# Calculated elastic constant C12, shear modulus and transverse speed of sound of crystals of space group R-3m

This table collects the elastic constant C12, shear modulus and transverse speed of sound of 7 crystals of space group R-3m. The values come from PET-OMat-S calculations carried out in UPET 0.3.1.

| crystal | C12 (GPa) | shear modulus (GPa) | transverse speed of sound (km/s) |
|---|---|---|---|
| K4CdAs2 | 7 | 7 | 1.680 |
| HgAsSe2 | 39 | 12 | 1.254 |
| LiBiS2 | 31 | 23 | 2.061 |
| Pt4GeSe5 | 83 | 29 | 1.642 |
| Nb2SiC | 122 | 37 | 2.369 |
| Sn2PN | 76 | 41 | 2.511 |
| Co2Ni2Ru | 135 | 106 | 3.316 |

At the two ends of the range in shear modulus stand Co2Ni2Ru, with 106 GPa, and K4CdAs2, with 7 GPa. The elastic constant C12 and the shear modulus broadly increase together across the table. HgAsSe2 and LiBiS2 depart from this. HgAsSe2 has the higher elastic constant C12 (39 GPa against 31 GPa), yet its shear modulus is lower (12 GPa against 23 GPa).